Using VASP and PBE+U, we calculated the maximum atomic spin moment, volume per atom and formation energy for 12 crystals that contain europium, and the table shows the results. Mean atomic masses need no calculations of this kind, since the formula fixes them.

```
crystal    structure  max. spin moment of an atom (μB)  volume per atom (Å³)  mean atomic mass (u)  formation energy (eV/atom)
Eu2CoMoO6       Immm                              6.71                 12.69                  55.5                      −2.480
SrEu4O5         I4/m                              6.72                 17.36                  77.5                      −3.059
Eu2Al9Ir3       Cmcm                              6.69                 17.56                  80.2                      −0.715
EuGdReC2        Pnma                              6.95                 18.47                 103.9                      −0.083
Eu3Zn10Rh       Pmmm                              6.76                 21.54                  86.6                      −0.220
Eu2GaNi2        Pbam                              6.73                 22.02                  98.2                      −0.177
Li5EuIn         Pnma                              6.79                 22.57                  43.1                      −0.141
EuPdSn          Pnma                              6.74                 24.72                 125.7                      −0.765
EuGa2As2        P2/m                              6.74                 24.81                  88.2                      −0.649
Eu3Gd2Al5       Pmmn                              7.07                 26.58                  90.5                      −0.276
Eu5CuSb3    P6_3/mcm                              6.75                 32.28                 132.1                      −0.855
Eu3In3Bi4      I-43d                              6.77                 34.07                 163.6                      −0.418
```

Of all the crystals here, Eu3Gd2Al5 has the largest maximum atomic spin moment (7.07 μB) and Eu2Al9Ir3 the smallest (6.69 μB). The maximum atomic spin moment generally follows the formation energy. Crystals with a higher formation energy mostly show a larger maximum atomic spin moment, even if not all of them do. The trend does not hold for Eu2GaNi2 and Eu5CuSb3. With −0.177 eV/atom against −0.855 eV/atom, Eu2GaNi2 is the one whose formation energy is higher, but its maximum atomic spin moment is smaller (6.73 μB against 6.75 μB).